## Results for crystals of two elements: density and elastic constant C13

For 13 crystals of two elements, the table shows density and elastic constant C13. These are results of PET-MAD-S 1.6 calculations run in UPET.

| crystal | density (g/cm³) | C13 (GPa) |
|---|---|---|
| InAs (wurtzite) | 5.54 | 30.9 |
| Si3P4 (P31c) | 2.39 | 32.5 |
| GeSn3 (P-4m2) | 5.51 | 34.7 |
| Sc2Ga (P6_3/mmc) | 4.35 | 36.0 |
| Al2Se3 (R-3c) | 4.70 | 47.8 |
| PtGe4 (P4/nbm) | 9.02 | 56.0 |
| Sn3N4 (P6_3/m) | 5.84 | 71.5 |
| NbAs (I4_1md) | 7.94 | 107.5 |
| Ti3Pd2 (I4/mmm) | 7.38 | 112.0 |
| Cu3Pt2 (R-3m) | 14.49 | 115.6 |
| PtRu9 (P-6m2) | 13.39 | 146.1 |
| Ta2C (CdI2 type) | 14.97 | 156.2 |
| Ta2N (P-31m) | 15.59 | 198.1 |

At the top of the range in elastic constant C13 stands Ta2N, with 198.1 GPa. At the bottom stands InAs, with 30.9 GPa. Crystals with a higher density mostly have a higher elastic constant C13 as well. InAs goes against this. Its density is higher than that of Sc2Ga (5.54 g/cm³ against 4.35 g/cm³), yet its elastic constant C13 is lower (30.9 GPa against 36.0 GPa).